Below, formation energy and volume per atom for 9 crystals that contain carbon. All of it was calculated in VASP at the vdW-DF2 level.

```
crystal     structure  formation energy (eV/atom)  volume per atom (Å³)
ZrTa3Al2C2       P3m1                     -0.5515                15.773
HfSiC2          P-4m2                     -0.1151                13.866
ZrNb3Al2C2       P3m1                     -0.5725                15.976
Si7SnC8         F-43m                     -0.0511                11.593
Se2C             Pa-3                      0.5056                33.160
Si7GeC8         F-43m                     -0.1688                11.086
CSO               R3m                     -0.7965                21.598
Si7PbC8         F-43m                      0.0751                11.840
SeCO              R3m                     -0.5311                24.436
```

There is no clear pattern between formation energy and volume per atom across these crystals. The largest volume per atom belongs to Se2C, at 33.160 Å³, and the smallest volume per atom to Si7GeC8, at 11.086 Å³.